# Mean nearest-neighbour distance, formation energy and band gap of crystals of space group Pnma

For each of 11 crystals of space group Pnma, the table gives the mean nearest-neighbour distance, formation energy and band gap as calculated with PBEsol in VASP 6.6.1.

<table>
<tr><th>crystal</th><th>mean nearest-neighbour distance (Å)</th><th>formation energy (eV/atom)</th><th>band gap (eV)</th></tr>
<tr><td>CuAsS</td><td>2.264</td><td>-0.1880</td><td>0.00</td></tr>
<tr><td>ZnBiS</td><td>2.475</td><td>-0.2211</td><td>0.00</td></tr>
<tr><td>MnAs</td><td>2.331</td><td>-0.3285</td><td>0.00</td></tr>
<tr><td>Ni2Ge</td><td>2.360</td><td>-0.3702</td><td>0.00</td></tr>
<tr><td>AlAu</td><td>2.590</td><td>-0.4306</td><td>0.00</td></tr>
<tr><td>ZrPdSi</td><td>2.560</td><td>-1.0881</td><td>0.00</td></tr>
<tr><td>GaPO4</td><td>1.596</td><td>-2.1767</td><td>3.75</td></tr>
<tr><td>SrZnO2</td><td>2.108</td><td>-2.1783</td><td>2.19</td></tr>
<tr><td>TiFeO3</td><td>1.967</td><td>-2.2030</td><td>0.00</td></tr>
<tr><td>LaBO3</td><td>1.586</td><td>-3.1831</td><td>4.79</td></tr>
<tr><td>SrHfO3</td><td>2.159</td><td>-3.5117</td><td>4.18</td></tr>
</table>

AlAu has the largest mean nearest-neighbour distance (2.590 Å), while LaBO3 has the smallest mean nearest-neighbour distance (1.586 Å). Where the mean nearest-neighbour distance is larger, the band gap is mostly smaller. For SrHfO3 and TiFeO3 the order is different: SrHfO3 has the larger mean nearest-neighbour distance (2.159 Å versus 1.967 Å), while its band gap (4.18 eV) is larger than that of TiFeO3 (0.00 eV).